# Crystals of the NiAs type that contain tellurium: density, lattice parameter c and mean nearest-neighbour distance

The table lists the density, lattice parameter c and mean nearest-neighbour distance of 14 crystals of the NiAs type that contain tellurium, calculated with PET-MAD-S 1.6 in UPET.

```
crystal,density (g/cm³),c (Å),mean nearest-neighbour distance (Å)
RhTe,9.5,5.71,2.731
PdTe,8.9,5.76,2.816
BeTe,5.8,6.05,2.694
ZnTe,6.7,6.65,2.881
ScTe,5.6,6.85,2.953
MgTe,4.8,6.88,2.974
GaTe,6.5,7.07,2.941
CdTe,7.0,7.15,3.058
TiTe,6.8,7.21,2.795
HgTe,9.4,7.40,3.071
NbTe,8.5,7.54,2.821
YTe,6.0,7.55,3.104
PbTe,7.8,7.86,3.288
LaTe,6.3,7.99,3.277
```

PbTe has the largest mean nearest-neighbour distance in the table, 3.288 Å, and BeTe the smallest, 2.694 Å. In most pairs of crystals, the one with the larger mean nearest-neighbour distance also has the larger lattice parameter c.

Compare ScTe and TiTe: the mean nearest-neighbour distance is 2.953 Å against 2.795 Å, so larger for ScTe, but the lattice parameter c of ScTe, 6.85 Å, is smaller than the 7.21 Å of TiTe. The same holds for MgTe relative to NbTe: with 2.974 Å against 2.821 Å, MgTe has the larger mean nearest-neighbour distance, and its lattice parameter c is nevertheless smaller, at 6.88 Å against 7.54 Å. Replacing one element by the next in its group raises the mean nearest-neighbour distance each time: ScTe 2.953 Å, YTe 3.104 Å, LaTe 3.277 Å.